### Tabulated band gap and mean nearest-neighbour distance for crystals that contain oxygen

In the table that follows, 12 crystals that contain oxygen are listed together with their band gap and mean nearest-neighbour distance, as calculated with r2SCAN in VASP 6.6.1.

| crystal | band gap (eV) | mean nearest-neighbour distance (Å) |
|---|---|---|
| GaInO3 (cubic perovskite) | 0.0 | 2.0560 |
| BaCaO2 (P-6m2) | 3.1 | 2.5376 |
| GeO2 (C2/m) | 3.0 | 1.8894 |
| Zn4AsPH2O10 (P1) | 3.4 | 1.5545 |
| Sr2ScNbO6 (I4/m) | 3.5 | 2.1233 |
| ZrSi4GeSn2O16 (Fmmm) | 3.2 | 1.8533 |
| HfZn4SnO8 (P2/m) | 2.3 | 1.9596 |
| IrWO5 (Amm2) | 0.0 | 1.8941 |
| K8SiSn3O12 (Pm) | 3.0 | 2.1486 |
| TaWO4 (Cmmm) | 0.0 | 1.9927 |
| VCoO4 (Cmmm) | 0.0 | 1.8707 |
| MnSeO3 (Pnma) | 2.3 | 1.8151 |

For these crystals, knowledge of the band gap gives no clear indication of the mean nearest-neighbour distance. Among the crystals listed, BaCaO2 has the largest mean nearest-neighbour distance, at 2.5376 Å, whereas the smallest mean nearest-neighbour distance, 1.5545 Å, belongs to Zn4AsPH2O10. Whether each of these crystals can actually be made is not established by such calculations. Some are known only as computed structures.